# Titanium-doped crystals compared by change in volume per atom and distance to the site's neighbours

Calculations with r2SCAN, run in the unnamed plane-wave code, supplied the change in volume per atom and distance to the site's neighbours of the 14 titanium-doped crystals collected in the table below.

```
crystal,crystal structure,defect,change in volume (%),mean distance to neighbours (Å)
Nb4O5,P4_2/nmc,"Ti-doped, cell of 36 atoms",-0.4,2.0518
Mg3Nb6O11,P-3m1,"Ti-doped, cell of 40 atoms",-0.8,2.0774
BiVO4,I4_1/a,"Ti-doped, cell of 24 atoms",-0.6,1.8396
ScIn3S6,R3,"Ti-doped, cell of 40 atoms",-0.9,2.5146
ZrHfH4,Imma,"Ti-doped, cell of 24 atoms",-2.6,1.9797
IrO2,rutile,"Ti-doped, cell of 24 atoms",0.0,1.9582
ZrHfSn,P-62m,"Ti-doped, cell of 27 atoms",-0.8,2.7800
NbAu2,P6/mmm,"Ti-doped, cell of 27 atoms",-0.2,2.9810
HfB2,P6/mmm,"Ti-doped, cell of 24 atoms",-1.5,2.4744
GeSn,P3m1,"Ti-doped, cell of 24 atoms",-1.9,2.6473
Hf4Co7Ge6,Im-3m,"Ti-doped, cell of 34 atoms",-0.9,2.7338
ZrHf2CN2,P3m1,"Ti-doped, cell of 24 atoms",-1.2,2.2720
Hf5N4,R-3m,"Ti-doped, cell of 36 atoms",-0.8,2.2418
ScTaO4,C2/c,"Ti-doped, cell of 24 atoms",-0.7,2.2285
```

Ti-doped BiVO4 has the smallest distance to the site's neighbours in the table (1.8396 Å), and Ti-doped NbAu2 the largest (2.9810 Å). No consistent relation between the distance to the site's neighbours and the change in volume per atom emerges from these values. Close as Ti-doped ZrHfH4 and Ti-doped IrO2 are in distance to the site's neighbours (1.9797 Å and 1.9582 Å), they stand well apart in change in volume per atom: -2.6 % for Ti-doped ZrHfH4, 0.0 % for Ti-doped IrO2. The 5 crystals in the table that contain oxygen have a mean distance to the site's neighbours of 2.0311 Å, compared with 2.5138 Å for the rest.